# Exercise on crystals that contain lithium: Fermi velocity, density of states near the Fermi level and density

For this exercise we calculated the Fermi velocity, density of states near the Fermi level and density of 14 crystals that contain lithium with LDA, using ABINIT, and collected the results in the table.

| crystal | mean Fermi velocity (×10⁵ m/s) | DOS within 0.2 eV of the Fermi level (states/eV per atom) | density (g/cm³) |
|---|---|---|---|
| Li2MgIn (Heusler) | 10.2 | 0.29 | 3.7 |
| Li2CuGe (F-43m) | 9.7 | 0.25 | 5.2 |
| Li2AgGe (F-43m) | 9.7 | 0.26 | 5.7 |
| LiMgBi (half-Heusler) | 6.7 | 0.24 | 6.1 |
| LiCu2Si (Heusler) | 10.9 | 0.21 | 6.1 |
| LiNi2Si (Heusler) | 5.5 | 0.54 | 6.4 |
| LiAg2Si (Heusler) | 11.4 | 0.23 | 7.3 |
| LiAl2Pt (Heusler) | 10.0 | 0.24 | 7.9 |
| LiPd2Si (Heusler) | 7.7 | 0.41 | 8.4 |
| Li2AuGe (F-43m) | 9.9 | 0.25 | 8.4 |
| Li2AuSn (F-43m) | 10.9 | 0.24 | 8.5 |
| LiGa2Pt (Heusler) | 10.8 | 0.22 | 10.4 |
| LiGa2Ir (Heusler) | 8.3 | 0.38 | 10.6 |
| LiIn2Pt (Heusler) | 10.9 | 0.25 | 10.7 |

Crystals with a higher Fermi velocity mostly have a lower density of states near the Fermi level, although this is a tendency rather than a strict rule. Li2MgIn and LiMgBi go against this. The Fermi velocity is higher for Li2MgIn (10.2 ×10⁵ m/s) than for LiMgBi (6.7 ×10⁵ m/s), whereas the density of states near the Fermi level of Li2MgIn, 0.29 states/eV per atom, is higher than that of LiMgBi, 0.24 states/eV per atom.